## Calculated mean nearest-neighbour distance and effective hole mass of crystals of three elements

For 11 crystals of three elements, the mean nearest-neighbour distance and effective hole mass were calculated with MS-B86bl in VASP. The values are given below.

| crystal | structure | mean nearest-neighbour distance (Å) | hole mass (mₑ) |
|---|---|---|---|
| Zn3Te2Se | Imm2 | 2.536 | 0.219 |
| Al6SbP5 | P3m1 | 2.409 | 0.288 |
| CaSiAs2 | I-42d | 2.514 | 0.309 |
| B4AsP3 | Cm | 1.976 | 0.357 |
| Mg3Te2Se | Immm | 2.850 | 0.499 |
| Ca3SeS2 | P-3m1 | 2.916 | 0.573 |
| Sr3SeS2 | P-3m1 | 3.083 | 0.621 |
| Ba3SeS2 | P-3m1 | 3.260 | 0.706 |
| LiNbS3 | R3c | 2.352 | 0.836 |
| Si3SnO8 | Pmmm | 1.811 | 1.421 |
| Hg3PbS4 | P-43m | 2.632 | 1.479 |

The largest effective hole mass in the table is found for Hg3PbS4 (1.479 mₑ), the smallest for Zn3Te2Se (0.219 mₑ). Sorting by the effective hole mass gives no clear ordering of the mean nearest-neighbour distance. With only one element changing down its group, the effective hole mass increases throughout: Ca3SeS2 0.573 mₑ, Sr3SeS2 0.621 mₑ, Ba3SeS2 0.706 mₑ.